**Films with (101) faces compared by mean nearest-neighbour distance, density of states near the Fermi level and surface energy**

Here are 14 films with (101) faces. Their mean nearest-neighbour distance, density of states near the Fermi level and surface energy were calculated with PBE in GPAW.

| crystal | crystal structure | film | mean nearest-neighbour distance (Å) | DOS within 0.2 eV of the Fermi level (states/eV per atom) | surface energy (J/m²) |
|---|---|---|---|---|---|
| In(101) | I4/mmm | 8.3 Å | 3.2951 | 0.508 | 0.3 |
| Sn(101) | I4_1/amd | 5.7 Å | 2.9653 | 0.407 | 0.3 |
| RhPb2(101) | I4/mcm | 8.9 Å | 2.8080 | 0.614 | 0.5 |
| SrNi2As2(101) | I4/mmm | 7.7 Å | 2.4744 | 0.552 | 0.7 |
| CsMn2P2(101) | I4/mmm | 11.1 Å | 2.5103 | 0.564 | 0.8 |
| KFe2As2(101) | I4/mmm | 3.6 Å | 2.5444 | 0.659 | 0.8 |
| SrRh2Ge2(101) | I4/mmm | 3.9 Å | 2.5577 | 0.770 | 1.2 |
| MnGa(101) | P4/mmm | 8.7 Å | 2.6357 | 0.665 | 1.3 |
| Zr2Ni(101) | I4/mcm | 4.1 Å | 2.5180 | 1.240 | 1.7 |
| Hf2Ga(101) | I4/mcm | 10.4 Å | 2.7766 | 0.948 | 1.8 |
| LaRu2Si2(101) | I4/mmm | 11.7 Å | 2.5352 | 0.650 | 1.9 |
| PtW(101) | P4/mmm | 11.4 Å | 2.7083 | 0.964 | 2.2 |
| Ta2Ni(101) | I4/mcm | 3.8 Å | 2.5189 | 1.276 | 2.7 |
| Ta2Co(101) | I4/mcm | 5.8 Å | 2.5253 | 1.288 | 2.8 |

A higher surface energy usually goes with a higher density of states near the Fermi level. An exception: LaRu2Si2(101) has a higher surface energy than SrRh2Ge2(101) (1.9 J/m², 1.2 J/m²), and still its density of states near the Fermi level is lower (0.650 states/eV per atom, 0.770 states/eV per atom). Ta2Co(101) has the highest density of states near the Fermi level (1.288 states/eV per atom), Sn(101) the lowest (0.407 states/eV per atom). Mean density of states near the Fermi level: 1.023 states/eV per atom for the 3 crystals that contain nickel, 0.731 states/eV per atom for the others.